Computed surface energy, density of states near the Fermi level, work function and mean nearest-neighbour distance across films with (11-20) faces that contain ruthenium

The table below lists the surface energy, density of states near the Fermi level, work function and mean nearest-neighbour distance of 10 films with (11-20) faces that contain ruthenium, all calculated with PBE in VASP 6.6.1.

| crystal | crystal structure | film | surface energy (J/m²) | DOS within 0.2 eV of the Fermi level (states/eV per atom) | work function (eV) | mean nearest-neighbour distance (Å) |
|---|---|---|---|---|---|---|
| MgRuN2(11-20) | R3m | 6.5 Å | 0.615 | 0.489 | 3.9 | 1.90 |
| Ru2N(11-20) | R-3m | 5.5 Å | 0.781 | 0.846 | 5.6 | 1.88 |
| PdRuSi4(11-20) | R-3m | 8.1 Å | 1.129 | 0.426 | 4.6 | 2.43 |
| AgRu(11-20) | WC type | 5.4 Å | 1.154 | 1.187 | 4.5 | 2.54 |
| IrRuSi4(11-20) | R-3m | 6.0 Å | 1.183 | 0.457 | 4.7 | 2.41 |
| Ni2Ru2SiGe(11-20) | P3m1 | 6.2 Å | 1.568 | 0.979 | 4.8 | 2.43 |
| NiRu(11-20) | R-3m | 7.9 Å | 2.511 | 1.872 | 4.5 | 2.49 |
| RuMo(11-20) | R-3m | 5.5 Å | 2.518 | 1.334 | 4.3 | 2.60 |
| IrRu(11-20) | R-3m | 4.1 Å | 2.823 | 1.195 | 4.7 | 2.54 |
| Ru(11-20) | hcp | 4.1 Å | 3.128 | 1.485 | 4.4 | 2.48 |

The largest mean nearest-neighbour distance in this set belongs to RuMo(11-20) (2.60 Å). The smallest belongs to Ru2N(11-20) (1.88 Å). Crystals with a higher surface energy tend to have a larger mean nearest-neighbour distance as well, though not in every case. An example that goes the other way: the surface energy of Ru(11-20) (3.128 J/m²) is higher than that of AgRu(11-20) (1.154 J/m²), and still Ru(11-20) has a smaller mean nearest-neighbour distance, 2.48 Å compared with 2.54 Å.